Calculations with PET-OMat-S in UPET gave the surface energy and mean nearest-neighbour distance of 10 films with (111) faces that contain iron, which are listed in the table.

| crystal | crystal structure | film | surface energy (J/m²) | mean nearest-neighbour distance (Å) |
|---|---|---|---|---|
| Fe(111) | bcc | 8.1 Å | 2.8 | 2.3854 |
| Fe3Ni(111) | Cu3Au type | 4.0 Å | 2.2 | 2.4529 |
| FeCo3(111) | Cu3Au type | 8.0 Å | 2.2 | 2.4643 |
| FeNi3(111) | Cu3Au type | 8.1 Å | 2.1 | 2.4549 |
| Fe3Pt(111) | Cu3Au type | 4.2 Å | 1.9 | 2.5433 |
| Fe3Pd(111) | Cu3Au type | 4.3 Å | 1.9 | 2.5063 |
| GaFe3(111) | Cu3Au type | 8.3 Å | 1.8 | 2.5260 |
| Fe3Ge(111) | Cu3Au type | 4.2 Å | 1.6 | 2.4717 |
| FePt3(111) | Cu3Au type | 4.5 Å | 1.6 | 2.6394 |
| FePd3(111) | Cu3Au type | 6.7 Å | 1.5 | 2.6842 |

- The largest mean nearest-neighbour distance in the table belonged to FePd3(111) (2.6842 Å), the smallest to Fe(111) (2.3854 Å).
- Crystals with a higher surface energy mostly had a smaller mean nearest-neighbour distance.
- An exception appeared between Fe3Pt(111) and Fe3Ge(111). The surface energy was 1.9 J/m² for Fe3Pt(111) and 1.6 J/m² for Fe3Ge(111), but the mean nearest-neighbour distance was 2.5433 Å and 2.4717 Å, so the mean nearest-neighbour distance of Fe3Pt(111) was larger.